In the table below are the density and effective electron mass of 8 crystals that contain aluminium. These values were not taken from elsewhere but calculated by us with r2SCAN in VASP.

| crystal | density (g/cm³) | electron mass (mₑ) |
|---|---|---|
| AlInSe3 (R-3) | 5.45 | 0.072 |
| AlIn3Ag4Se8 (C2) | 5.48 | 0.093 |
| Al2Ga2SbAs3 (Cmm2) | 4.60 | 0.102 |
| AlAgTeS (P1) | 4.77 | 0.210 |
| AlPb2BiO6 (Fm-3m) | 9.69 | 0.239 |
| Sc3Al3GaBN8 (Pm) | 3.68 | 0.320 |
| AlInP2 (R3m) | 3.68 | 0.361 |
| Na3AlF6 (Fm-3m) | 2.89 | 0.579 |

Of all the entries, AlPb2BiO6 shows the highest density, namely 9.69 g/cm³, and Na3AlF6 the lowest, namely 2.89 g/cm³. There is a general tendency for the effective electron mass to be smaller where the density is higher, even if not every crystal follows it. This tendency does not hold everywhere. AlPb2BiO6 has a higher density than AlInSe3 (9.69 g/cm³ against 5.45 g/cm³), yet its effective electron mass of 0.239 mₑ is larger than the 0.072 mₑ of AlInSe3.